For 10 films that contain silicon I computed work function and surface energy at the r2SCAN level in VASP. The table gives the values.

| crystal | crystal structure | film | work function (eV) | surface energy (J/m²) |
|---|---|---|---|---|
| CaSi2(11-20) | R-3m | 3.8 Å | 3.018 | 1.0 |
| V2SiC(11-20) | R-3m | 8.6 Å | 4.126 | 2.3 |
| SrSi2(001) | P4_132 | 8.1 Å | 3.579 | 0.9 |
| TiSi2(110) | Fddd | 8.2 Å | 3.988 | 2.3 |
| Ta3Si5Ge(001) | C2 | 6.6 Å | 4.241 | 2.5 |
| LaRhSi3(100) | I4mm | 6.4 Å | 3.885 | 1.2 |
| NbIrSi(001) | Pnma | 10.9 Å | 4.287 | 3.0 |
| Co2PdSi6(10-10) | P-3m1 | 9.8 Å | 5.037 | 1.8 |
| ThCu2Si2(100) | I4/mmm | 6.1 Å | 4.229 | 1.7 |
| Th2SiGe(010) | Pmc2_1 | 11.7 Å | 3.317 | 1.5 |

- The largest work function in the table belongs to Co2PdSi6(10-10) (5.037 eV), the smallest to CaSi2(11-20) (3.018 eV).
- On the whole, a larger work function goes with a higher surface energy in this table.
- Co2PdSi6(10-10) and Ta3Si5Ge(001) are an exception. Co2PdSi6(10-10) has the larger work function (5.037 eV against 4.241 eV). Yet its surface energy is lower, at 1.8 J/m² against 2.5 J/m².
- Likewise, ThCu2Si2(100) does not follow the tendency when compared with TiSi2(110). With 4.229 eV it has the larger work function (against 3.988 eV for TiSi2(110)), while its surface energy is lower than that of TiSi2(110), at 1.7 J/m² versus 2.3 J/m².
- The work function hardly separates NbIrSi(001) from ThCu2Si2(100) (4.287 eV against 4.229 eV). The surface energy, however, does: 3.0 J/m² for NbIrSi(001), 1.7 J/m² for ThCu2Si2(100).